## Change in volume per atom and distance to the site's neighbours in point defects in crystals that contain cobalt

Using the unnamed code and r2SCAN, I worked out the change in volume per atom and distance to the site's neighbours of 11 point defects in crystals that contain cobalt. The results are gathered in the table.

| crystal | crystal structure | defect | change in volume (%) | mean distance to neighbours (Å) |
|---|---|---|---|---|
| CoPdO2 | R-3m | 14.3% Fe | -0.28 | 1.932 |
| ZrCoF6 | Fm-3m | Sc-doped, cell of 32 atoms | -2.00 | 2.027 |
| Sc4Co7Ge6 | Im-3m | 8.33% Si | -0.43 | 2.365 |
| HfCo4Ge6 | I-42m | Zn-doped, cell of 33 atoms | -0.52 | 2.420 |
| Ti4Co7Ge6 | Im-3m | 7.14% Ru | 1.18 | 2.448 |
| Co2NiSi6 | P-3m1 | In-doped, cell of 36 atoms | 2.27 | 2.458 |
| CoSi2 | fluorite | 12.5% Cd | 6.67 | 2.487 |
| Co2NiS4 | spinel | Sn-doped, cell of 28 atoms | 4.97 | 2.498 |
| CoNi3Si4 | R3 | 12.5% Al | 0.89 | 2.566 |
| Al4CoAg | R-3m | Ga-doped, cell of 24 atoms | 2.35 | 2.618 |
| CoPtSi2 | Pmc2_1 | 25% In | 8.70 | 2.656 |

The distances to the site's neighbours range from 1.932 Å for CoPdO2 with 14.3% Fe up to 2.656 Å for CoPtSi2 with 25% In. I see a general tendency for the distance to the site's neighbours to be larger when the change in volume per atom is larger. It is a tendency, not a law. CoPdO2 with 14.3% Fe and Zn-doped HfCo4Ge6 break the pattern. With -0.28 %, CoPdO2 with 14.3% Fe has the larger change in volume per atom (against -0.52 % for Zn-doped HfCo4Ge6), while its distance to the site's neighbours of 1.932 Å is smaller than the 2.420 Å of Zn-doped HfCo4Ge6. A second exception involves In-doped Co2NiSi6 and CoNi3Si4 with 12.5% Al: In-doped Co2NiSi6 has the larger change in volume per atom (2.27 % against 0.89 %), yet its distance to the site's neighbours of 2.458 Å is smaller than the 2.566 Å of CoNi3Si4 with 12.5% Al.